Films with (110) faces: minimum direct gap, electron affinity and ionisation energy

Below are the minimum direct gap, electron affinity and ionisation energy of 16 films with (110) faces. All values come from PBEsol calculations run in VASP. All calculations use crystal structures relaxed previously with PBE.

\begin{tabular}{lrrrrr}
\hline
crystal & crystal structure & film & minimum direct gap (eV) & electron affinity (eV) & ionisation energy (eV) \\
\hline
AlCuS2(110) & I-42d & 5.7 Å & 1.344 & 4.630 & 5.7 \\
GaAs(110) & zinc blende & 22.4 Å & 0.497 & 4.404 & 4.9 \\
AlAgSe2(110) & I-42d & 8.5 Å & 1.744 & 4.148 & 5.8 \\
Si(110) & diamond & 15.5 Å, H-capped & 0.781 & 3.841 & 4.6 \\
InAs(110) & zinc blende & 4.4 Å & 1.525 & 3.672 & 5.1 \\
MgSnPb4S6(110) & P2/m & 3.6 Å & 0.824 & 3.643 & 3.9 \\
SiC(110) & zinc blende & 20.1 Å, H-capped & 1.477 & 3.603 & 5.0 \\
SiGe(110) & zinc blende & 11.9 Å, H-capped & 0.918 & 3.550 & 4.5 \\
Na2LiGaAs2(110) & Cmce & 13.9 Å & 0.728 & 3.479 & 4.2 \\
SiGe2Sn(110) & I-42d & 4.2 Å, H-capped & 1.920 & 3.214 & 5.0 \\
Sc2InN3(110) & I4/mmm & 9.2 Å & 1.056 & 3.088 & 4.1 \\
CsAu(110) & CsCl type & 9.3 Å & 1.605 & 2.560 & 4.0 \\
LiI(110) & – & 11 Å, I at the surface & 3.576 & 2.228 & 5.8 \\
NaLaO2(110) & – & 8 Å, La at the surface & 1.793 & 1.646 & 3.4 \\
CsCl(110) & rock salt & 17.5 Å & 4.176 & 1.302 & 5.5 \\
C(110) & diamond & 16.4 Å, H-capped & 2.032 & 0.940 & 3.0 \\
\hline
\end{tabular}

A larger minimum direct gap is, as a rule, accompanied by a smaller electron affinity. AlAgSe2(110) departs from this pattern relative to Na2LiGaAs2(110). Its minimum direct gap is larger, 1.744 eV against 0.728 eV, while its electron affinity is larger, 4.148 eV against 3.479 eV. The 3 crystals that contain arsenic have a mean minimum direct gap of 0.917 eV, the others one of 1.788 eV.